### Crystals of space group P3m1 compared by density, effective electron mass and mean nearest-neighbour distance

The table below lists the density, effective electron mass and mean nearest-neighbour distance of 18 crystals of space group P3m1. I calculate all values with r2SCAN in VASP.

| crystal | density (g/cm³) | electron mass (mₑ) | mean nearest-neighbour distance (Å) |
|---|---|---|---|
| Li4SeS3 | 2.48 | 0.49 | 2.4059 |
| Al5InN6 | 4.12 | 0.43 | 1.9024 |
| GaIn2N3 | 6.64 | 0.05 | 2.0502 |
| Al3Ga5N8 | 5.09 | 0.23 | 1.9143 |
| K5NaSb2 | 2.34 | 0.15 | 3.4088 |
| In2BN3 | 6.29 | 0.10 | 1.8577 |
| Y3Sc2InN6 | 5.80 | 0.38 | 2.3544 |
| MgZnCd2Te4 | 5.16 | 0.13 | 2.7547 |
| Zn4TeSe2S | 5.15 | 0.14 | 2.4349 |
| YAlN2 | 4.19 | 0.26 | 1.9782 |
| Sc5Al3N8 | 3.56 | 0.63 | 2.0427 |
| ZnTe | 5.61 | 0.11 | 2.6460 |
| Zn3HgS4 | 5.18 | 0.17 | 2.3548 |
| CdS | 4.71 | 0.15 | 2.5474 |
| Al6Sb3As2P | 3.82 | 0.37 | 2.5124 |
| ZnPbS2 | 5.34 | 0.46 | 2.4606 |
| MgZn2CdS4 | 3.78 | 0.21 | 2.3851 |
| Mg5HgSe2S4 | 3.46 | 0.27 | 2.4757 |

The density tells you little about the mean nearest-neighbour distance here. The two show no clear link in this table. The density hardly separates Al3Ga5N8 (5.09 g/cm³) from MgZnCd2Te4 (5.16 g/cm³), while the mean nearest-neighbour distance does: 1.9143 Å for Al3Ga5N8, 2.7547 Å for MgZnCd2Te4.